## Table of work function and density of states near the Fermi level for films with (111) faces

Below are calculated values of the work function and density of states near the Fermi level for 13 films with (111) faces. The method is r2SCAN, and the program is GPAW. The crystal structures had been relaxed with PBE before these calculations.

```
crystal        crystal structure                     film  work function (eV)  DOS within 0.2 eV of the Fermi level (states/eV per atom)
Pd(111)                      fcc                    4.6 Å                5.22                                                       2.19
Zr9AlTl2(111)                  –   8 Å, Tl at the surface                4.14                                                       1.58
HfRh3(111)            Cu3Au type                    9.1 Å                4.55                                                       0.94
NbZn3(111)            Cu3Au type                    4.5 Å                4.30                                                       0.81
TiH2(111)                      –    8 Å, H at the surface                4.09                                                       0.64
CoSi2(111)              fluorite                   18.6 Å                5.24                                                       0.47
GaAuGe(111)                    –   7 Å, Ge at the surface                4.63                                                       0.45
Ga2Au(111)                     –   7 Å, Ga at the surface                4.21                                                       0.40
Cu3Pd2(111)                    –  10 Å, Pd at the surface                5.17                                                       0.38
MnBe3B2(111)                   –  11 Å, Mn at the surface                3.59                                                       0.37
Cu(111)                        –  10 Å, Cu at the surface                4.84                                                       0.31
Ag(111)                        –  10 Å, Ag at the surface                4.42                                                       0.29
Au(111)                      fcc                   14.4 Å                5.20                                                       0.28
```

The density of states near the Fermi level does not follow the work function in any clear way in this table. The work function is almost equal for Pd(111) (5.22 eV) and Cu3Pd2(111) (5.17 eV). The density of states near the Fermi level, however, is 2.19 states/eV per atom for Pd(111) and 0.38 states/eV per atom for Cu3Pd2(111).